**Maximum atomic spin moment and gap between filled and empty levels for a set of point defects in crystals that contain magnesium**

The table lists the maximum atomic spin moment and gap between filled and empty levels of 12 point defects in crystals that contain magnesium, calculated with mBJ in VASP 6.6.1. The calculations used crystal structures relaxed with PBE.

| crystal | crystal structure | defect | max. spin moment of an atom (μB) | gap between filled and empty levels (eV) |
|---|---|---|---|---|
| Mg3ZnO4 | Pm-3m | Mg vacancy, cell of 31 atoms | 0.19 | 0.00 |
| MgZn4CdO6 | Cm | F interstitial, cell of 25 atoms | 0.16 | 0.00 |
| MgCdSn2O6 | R3 | Ag-doped, cell of 40 atoms | 0.50 | 0.00 |
| Mg3Al2N4 | C2/c | 8.33% Na | 0.12 | 0.00 |
| KMgAs | Pmmn | Bi-doped, −3% biaxial strain in the (100) plane, cell of 24 atoms | 0.31 | 0.07 |
| MgTe | wurtzite | In-doped, cell of 36 atoms | 0.26 | 0.08 |
| MgTlH3 | cubic perovskite | Cd-doped, cell of 40 atoms | 0.36 | 0.27 |
| MgO | P6_3/mmc | Mg vacancy, cell of 31 atoms | 0.56 | 0.72 |
| MgZn2O3 | Imm2 | Mn-doped, cell of 30 atoms | 4.41 | 1.91 |
| MgC2 | I4/mmm | B-doped, cell of 24 atoms | 0.48 | 2.01 |
| Mg5Zn2O7 | C2/m | 20% Cu | 0.80 | 2.05 |
| Mg2SiSnN4 | I-4 | Si vacancy, cell of 31 atoms | 0.60 | 2.18 |

The maximum atomic spin moment and the gap between filled and empty levels tend to increase together: crystals with a larger maximum atomic spin moment mostly have a larger gap between filled and empty levels. This does not hold for Ag-doped MgCdSn2O6 and In-doped MgTe: Ag-doped MgCdSn2O6 has the larger maximum atomic spin moment of the two, 0.50 μB compared with 0.26 μB, while its gap between filled and empty levels of 0.00 eV is smaller than the 0.08 eV of In-doped MgTe.